**Computed minimum direct gap and effective electron mass for crystals that contain zinc**

The data set covers 8 crystals that contain zinc. For each of them it gives the minimum direct gap and effective electron mass, calculated with LAK using VASP 6.6.1. These calculations start from structures that had already been relaxed with r2SCAN. As with any set of calculations of this kind, it remains open whether every crystal can be made. Some are known only on paper.

| crystal | structure | minimum direct gap (eV) | electron mass (mₑ) |
|---|---|---|---|
| HfZn2SiO6 | P2_1/c | 4.3 | 0.37 |
| Zn4Si3GeN8 | P1 | 4.0 | 0.32 |
| Zn2SiSnO6 | P2_1/c | 3.2 | 0.27 |
| Mg3Zn5O8 | Pm | 2.3 | 0.29 |
| Zn2SnO4 | Pbam | 2.3 | 0.23 |
| ZnPb2S3 | Immm | 1.9 | 0.27 |
| CaZn5O6 | P3m1 | 1.4 | 0.26 |
| ZnSnN2 | P2_1/c | 0.8 | 0.10 |

Of all entries, HfZn2SiO6 has the largest effective electron mass (0.37 mₑ) and ZnSnN2 the smallest (0.10 mₑ). As a tendency, minimum direct gap and effective electron mass rise together. Entries with a larger minimum direct gap generally show a larger effective electron mass. Not every pair follows this. Zn2SiSnO6 has a larger minimum direct gap than Mg3Zn5O8, 3.2 eV against 2.3 eV, yet its effective electron mass is smaller: 0.27 mₑ against 0.29 mₑ. A mean effective electron mass of 0.20 mₑ is found for the 3 crystals that contain tin, and one of 0.30 mₑ for all others.